Table of elastic constant C12, elastic constant C11, shear modulus and band gap for crystals of space group P4mm

Calculations with PBE, performed in VASP, yield the elastic constant C12, elastic constant C11, shear modulus and band gap of the 9 crystals of space group P4mm listed below.

| crystal | C12 (GPa) | C11 (GPa) | shear modulus (GPa) | band gap (eV) |
|---|---|---|---|---|
| NbCr2MoN2 | 264.8 | 520.98 | 148.9 | 0.000 |
| Hf3TiCN3 | 182.0 | 478.72 | 172.3 | 0.000 |
| Li2TaNbO6 | 46.5 | 299.05 | 62.0 | 1.782 |
| Hf2Si2PI | 45.7 | 198.61 | 44.9 | 0.000 |
| MnAlNiPd | 129.2 | 162.42 | 38.1 | 0.000 |
| Hf2Sn2PI | 70.1 | 140.45 | 31.8 | 0.000 |
| Rb2Mg2BiSb | 7.0 | 45.52 | 12.3 | 0.662 |
| KNaHI | 4.8 | 25.74 | 4.0 | 3.483 |
| CsTlBrCl | 12.9 | 20.79 | 4.6 | 2.988 |

With respect to the elastic constant C12, the extremes are NbCr2MoN2 at 264.8 GPa and KNaHI at 4.8 GPa. Crystals with a higher shear modulus tend to have a higher elastic constant C12 as well. Of Li2TaNbO6 and MnAlNiPd, it is Li2TaNbO6 that has the higher shear modulus (62.0 GPa, against 38.1 GPa for MnAlNiPd). Its elastic constant C12, however, is lower: 46.5 GPa against 129.2 GPa. Another case of this kind concerns Hf2Si2PI and Hf2Sn2PI. Although the shear modulus of Hf2Si2PI (44.9 GPa) is higher than that of Hf2Sn2PI (31.8 GPa), the elastic constant C12 of Hf2Si2PI, 45.7 GPa, is lower than the 70.1 GPa found for Hf2Sn2PI.